# Computed change in volume per atom, maximum atomic spin moment and maximum gap near the Fermi level of point defects in crystals that contain magnesium

The table lists the change in volume per atom, maximum atomic spin moment and maximum gap near the Fermi level of 12 point defects in crystals that contain magnesium, calculated with r2SCAN in VASP.

| crystal | crystal structure | defect | change in volume (%) | max. spin moment of an atom (μB) | max. gap near the Fermi level (eV) |
|---|---|---|---|---|---|
| Mg2SiSnO6 | R3 | In-doped, cell of 40 atoms | 4.730 | 0.07 | 3.91 |
| MgCdSn2O6 | R3 | 25% Al | −4.090 | 0.12 | 2.59 |
| Mg6ZnO7 | C2/m | Sb-doped, cell of 42 atoms | 4.622 | 0.21 | 1.80 |
| Mg2SiO4 | P-3m1 | 25% In | 4.069 | 0.24 | 4.23 |
| Mg2TeSe | Pmn2_1 | Sb-doped, cell of 32 atoms | 0.000 | 0.27 | 1.48 |
| Mg2SeS | P3m1 | As-doped, cell of 32 atoms | 1.419 | 0.32 | 2.17 |
| MgScGaO4 | R3m | Au-doped, cell of 28 atoms | 2.759 | 0.48 | 1.14 |
| Mg2ZnO3 | P-6m2 | 25% Cu | −0.038 | 0.65 | 0.28 |
| Mg5ZnO6 | C2/m | 20% Cu | 0.633 | 0.65 | 1.76 |
| MgMoO4 | P2/c | 6.25% P | 8.432 | 0.76 | 1.04 |
| Mg2VBr6 | P-31m | Zn-doped, cell of 27 atoms | −0.548 | 2.67 | 1.84 |
| MgCr4CoO8 | F-43m | 6.25% N | −0.492 | 2.91 | 0.72 |

The maximum gap near the Fermi level and the maximum atomic spin moment largely move in opposite directions. Compare Zn-doped Mg2VBr6 with Au-doped MgScGaO4: Zn-doped Mg2VBr6 has the larger maximum gap near the Fermi level (1.84 eV versus 1.14 eV) but the larger maximum atomic spin moment (2.67 μB versus 0.48 μB). A further counterexample comes from Mg2SiO4 with 25% In and MgCdSn2O6 with 25% Al. The maximum gap near the Fermi level of Mg2SiO4 with 25% In (4.23 eV) exceeds that of MgCdSn2O6 with 25% Al (2.59 eV), yet Mg2SiO4 with 25% In has a maximum atomic spin moment of 0.24 μB, which is larger than the 0.12 μB of MgCdSn2O6 with 25% Al. Mg2ZnO3 with 25% Cu shows the smallest maximum gap near the Fermi level, 0.28 eV, and Mg2SiO4 with 25% In the largest, 4.23 eV.